Gap between filled and empty levels and maximum atomic spin moment for point defects in crystals that contain germanium

For 9 point defects in crystals that contain germanium, the table shows gap between filled and empty levels and maximum atomic spin moment. These are results of PBE+D3(BJ) calculations run in CP2K. Before these calculations, each structure was relaxed using PBEsol.

| crystal | crystal structure | defect | gap between filled and empty levels (eV) | max. spin moment of an atom (μB) |
|---|---|---|---|---|
| GeC3O8 | C2 | 12.5% N | 0.9 | 0.936 |
| Si3GeO8 | C2 | Si vacancy (site 2 of 2), cell of 47 atoms | 0.7 | 0.906 |
| Ge3N4 | I-43d | Ge vacancy, cell of 27 atoms | 0.2 | 0.769 |
| SiGeO4 | Pc | H interstitial, cell of 25 atoms | 0.8 | 0.737 |
| SiGeSn2O8 | Cmm2 | Sn vacancy (site 1 of 2), cell of 23 atoms | 0.0 | 0.577 |
| Si2GeN4 | Cc | N interstitial, cell of 29 atoms | 0.7 | 0.457 |
| Si5GeN8 | Pm | O-doped, cell of 28 atoms | 0.1 | 0.385 |
| GeAsSe | – | As-on-Ge antisite (site 1 of 2), sheet, cell of 24 atoms | 0.1 | 0.196 |
| In2Ge2O7 | Fd-3m | Mg-doped, cell of 44 atoms | 0.0 | 0.084 |

The tendency is for the maximum atomic spin moment to be larger in crystals whose gap between filled and empty levels is larger. O-doped Si5GeN8 and the Sn vacancy in SiGeSn2O8 are an exception. The gap between filled and empty levels of O-doped Si5GeN8, 0.1 eV, exceeds that of the Sn vacancy in SiGeSn2O8, 0.0 eV, yet the maximum atomic spin moment of O-doped Si5GeN8 is smaller: 0.385 μB against 0.577 μB. Of the crystals listed, GeC3O8 with 12.5% N has the largest maximum atomic spin moment (0.936 μB). The smallest belongs to Mg-doped In2Ge2O7 (0.084 μB).